# Table of densities of states near the Fermi level for crystals that contain germanium

For 11 crystals that contain germanium, densities of states near the Fermi level were computed with r2SCAN+rVV10, using VASP, and are collected below. Structures were relaxed beforehand with PBE. The mean atomic mass is not a calculated result but follows directly from the formula.

| crystal | structure | mean atomic mass (u) | DOS within 0.2 eV of the Fermi level (states/eV per atom) |
|---|---|---|---|
| Si5Ge3Sn2 | R3m | 60 | 0.04 |
| W3Si5Ge | Fmm2 | 85 | 0.08 |
| Ge7Sn3 | R3m | 86 | 0.09 |
| Ge3Pb | P-4m2 | 106 | 0.11 |
| WSiGe | I4mm | 95 | 0.12 |
| GePb4C3 | P-43m | 117 | 0.16 |
| NiPtGe2 | Pmc2_1 | 100 | 0.26 |
| HfSiGe | Fdd2 | 93 | 0.31 |
| HfNbGe2O6 | P4/mmm | 51 | 0.35 |
| Ni2SiGe | P2_1 | 55 | 0.37 |
| Rh6SiGe | P4/mmm | 90 | 1.05 |

Knowing the density of states near the Fermi level of a crystal here says little about its mean atomic mass. Looking down the density of states near the Fermi level column, the values run from 0.04 states/eV per atom for Si5Ge3Sn2 to 1.05 states/eV per atom for Rh6SiGe.